Crystals of two elements compared by minimum direct gaps

Elk calculations with PBE gave the minimum direct gaps of the 8 crystals of two elements in the table. Structures were relaxed beforehand with LDA. The mean atomic mass follows directly from each formula and is not an output of the calculations.

```
crystal           minimum direct gap (eV)  mean atomic mass (u)
HgH2 (rutile)                       2.494                    68
SrO (P6_3/mmc)                      2.823                    52
CaH2 (rutile)                       2.675                    14
MgH2 (rutile)                       4.705                     9
SnS2 (I-42d)                        1.628                    61
PbTe (rock salt)                    0.657                   167
MgF2 (Pa-3)                         7.417                    21
MgF2 (rutile)                       7.436                    21
```

The minimum direct gap ranges from 0.657 eV for PbTe to 7.436 eV for MgF2 (rutile). A higher mean atomic mass generally goes with a smaller minimum direct gap here, though not in every case. An exception: MgF2 (rutile) has a higher mean atomic mass than MgH2 (21 u against 9 u), yet its minimum direct gap is larger (7.436 eV against 4.705 eV). Mean minimum direct gap: 6.519 eV for the 3 crystals that contain magnesium, 2.055 eV for the remaining ones.